Results for crystals that contain manganese: density, density of states near the Fermi level and mean nearest-neighbour distance

The table below lists the density, density of states near the Fermi level and mean nearest-neighbour distance of 14 crystals that contain manganese, which we calculate with vdW-DF-cx in SIESTA.

| crystal | density (g/cm³) | DOS within 0.2 eV of the Fermi level (states/eV per atom) | mean nearest-neighbour distance (Å) |
|---|---|---|---|
| MnAu2 (I4/mmm) | 15.382 | 0.306 | 2.7348 |
| MnPtSb (half-Heusler) | 10.391 | 0.286 | 2.6821 |
| Ta2VMn (P2/m) | 13.050 | 0.948 | 2.6094 |
| MnFeCoPd (Pmmm) | 8.927 | 0.874 | 2.5452 |
| MnNiSb (half-Heusler) | 7.765 | 0.246 | 2.5380 |
| Mn4Te3Se (P4mm) | 6.877 | 0.803 | 2.5068 |
| V2MnRu (P4/mmm) | 8.619 | 0.823 | 2.5012 |
| TiMnCo2 (Heusler) | 7.651 | 0.489 | 2.4962 |
| V2MnNi (P4/mmm) | 7.633 | 1.288 | 2.4698 |
| V2MnFe (P4/mmm) | 7.658 | 0.968 | 2.4609 |
| Mn6CoMo (P-6m2) | 9.081 | 1.338 | 2.4405 |
| Mn2CoNi (P2/m) | 8.743 | 1.619 | 2.3960 |
| RbMnCuN2 (P-4m2) | 4.825 | 0.454 | 2.1652 |
| MnZnO2 (P-6m2) | 5.282 | 0.149 | 2.0568 |

Where the density is higher, the mean nearest-neighbour distance is mostly larger too. Mn2CoNi and Mn4Te3Se go against this tendency: Mn2CoNi has the higher density (8.743 g/cm³ against 6.877 g/cm³), yet its mean nearest-neighbour distance is smaller (2.3960 Å against 2.5068 Å). The density ranges from 4.825 g/cm³ for RbMnCuN2 to 15.382 g/cm³ for MnAu2.